Density and minimum direct gap of crystals of four elements: calculated values

Calculations with SCAN in VASP 6.6.1 gave the density and minimum direct gap for 11 crystals of four elements, which are tabulated below.

| crystal | density (g/cm³) | minimum direct gap (eV) |
|---|---|---|
| AlGaInP3 (Imm2) | 3.8 | 1.8 |
| Li2AlRhO4 (P-3m1) | 4.0 | 2.0 |
| ScAl2GaN4 (P4/mmm) | 4.9 | 1.2 |
| KLaTi2O6 (Amm2) | 5.2 | 2.6 |
| Al2GaInN4 (Pm) | 5.2 | 2.1 |
| Y2AlInN4 (P-4m2) | 5.2 | 1.2 |
| Al6GaInN8 (C2/m) | 5.3 | 3.8 |
| BaSrTi2O6 (Pmm2) | 5.6 | 2.6 |
| AlGaIn2N4 (I-4) | 6.1 | 1.3 |
| Ti2InFe4As (R-3m) | 8.5 | 0.4 |
| TiSnPb2O6 (P4/mmm) | 8.8 | 2.2 |

Of the crystals listed, TiSnPb2O6 had the highest density (8.8 g/cm³) and AlGaInP3 the lowest (3.8 g/cm³). The values gave no indication of a clear link between the density and the minimum direct gap. A mean density of 4.9 g/cm³ was found for the 7 crystals that contain aluminium, and one of 7.0 g/cm³ for the rest. The crystals Y2AlInN4 and Al6GaInN8 had nearly the same density (5.2 g/cm³ and 5.3 g/cm³) but clearly different values of minimum direct gap (1.2 eV and 3.8 eV).